This table holds elastic constant C11, Young's modulus and maximum zone-centre phonon frequency without LO shift for 9 crystals of space group P3m1 that contain carbon. The values come from PBE calculations run in the unnamed code.

```
crystal,C11 (GPa),Young's modulus (GPa),"max. phonon at Γ, no LO shift (cm⁻¹)"
Si5GeC6,466,414.3,906.8
In2CO,152,90.7,510.3
Ge2Sn3C,96,79.0,505.5
Si3SnC2,185,157.1,838.6
HfVWC3,505,442.7,648.9
Si5SnC6,417,365.9,915.3
TaSiC2,372,259.3,834.8
NbMo3C2N2,576,539.2,687.9
Si3Ge2SnC2,155,140.4,714.9
```

The highest elastic constant C11 in the table belongs to NbMo3C2N2, at 576 GPa. At the other end is Ge2Sn3C, with 96 GPa. Sorted by Young's modulus, the crystals stand in exactly the same order as sorted by elastic constant C11, without exception. For the 4 crystals that contain tin, the mean elastic constant C11 is 213 GPa. For all other crystals it is 414 GPa.